**Mean nearest-neighbour distance and surface energy for a set of films with (111) faces**

This table gives calculated values of the mean nearest-neighbour distance and surface energy for 15 films with (111) faces. The calculations used MACE-MPA-0 as implemented in MACE.

```
crystal,crystal structure,film,mean nearest-neighbour distance (Å),surface energy (J/m²)
Ni(111),fcc,6.1 Å,2.46,2.382
AlCo3(111),Cu3Au type,8.1 Å,2.44,1.880
Fe3Ge(111),Cu3Au type,10.5 Å,2.53,1.616
PdPt3(111),Cu3Au type,6.9 Å,2.80,1.535
Cu(111),fcc,12.6 Å,2.56,1.229
FeSi2(111),fluorite,15.6 Å,2.30,1.172
Cu3Au(111),Cu3Au type,6.6 Å,2.61,0.984
Cu3Ag(111),Cu3Au type,4.3 Å,2.56,0.958
Ag3Pd(111),Cu3Au type,4.7 Å,2.82,0.841
Ag(111),fcc,7.2 Å,2.94,0.701
Au(111),fcc,4.7 Å,2.95,0.697
Mg2Si(111),antifluorite,7.3 Å,2.70,0.661
In(111),bcc,6.6 Å,3.19,0.350
K2S(111),antifluorite,17.0 Å,3.24,0.186
Cs2WCl6(111),Fm-3m,12.2 Å,2.69,0.069
```

On the whole, the crystals whose mean nearest-neighbour distance is larger are those whose surface energy is lower. The trend does not hold everywhere. Compared with Cu3Ag(111), PdPt3(111) has a larger mean nearest-neighbour distance (2.80 Å against 2.56 Å), but its surface energy is higher (1.535 J/m² against 0.958 J/m²). The mean nearest-neighbour distance ranges from 2.30 Å for FeSi2(111) to 3.24 Å for K2S(111).